## Computed density of states near the Fermi level and work function for single layers

For 9 single layers, the table gives the density of states near the Fermi level and work function obtained from PBEsol calculations in VASP.

```
crystal    DOS within 0.2 eV of the Fermi level (states/eV per atom)  work function (eV)
SrSbSe2Br                                                      0.360                4.71
AlPd5I2                                                        0.368                4.31
CdSnTe2                                                        0.380                4.31
Nb2ReS6                                                        0.393                5.73
ZrRe2O8                                                        0.394                5.25
Mn2GeO2                                                        0.493                4.68
ZnPd5Br2                                                       0.821                4.99
RuO2                                                           1.008                6.27
CuBrCl                                                         1.113                6.15
```

Crystals with a larger work function mostly have a higher density of states near the Fermi level as well. Compare SrSbSe2Br and CdSnTe2. Although the work function of SrSbSe2Br is larger (4.71 eV against 4.31 eV), its density of states near the Fermi level (0.360 states/eV per atom) is lower than the 0.380 states/eV per atom of CdSnTe2. Another exception is Nb2ReS6 compared with Mn2GeO2. Although the work function of Nb2ReS6 is larger (5.73 eV versus 4.68 eV), its density of states near the Fermi level (0.393 states/eV per atom) is lower than that of Mn2GeO2 (0.493 states/eV per atom).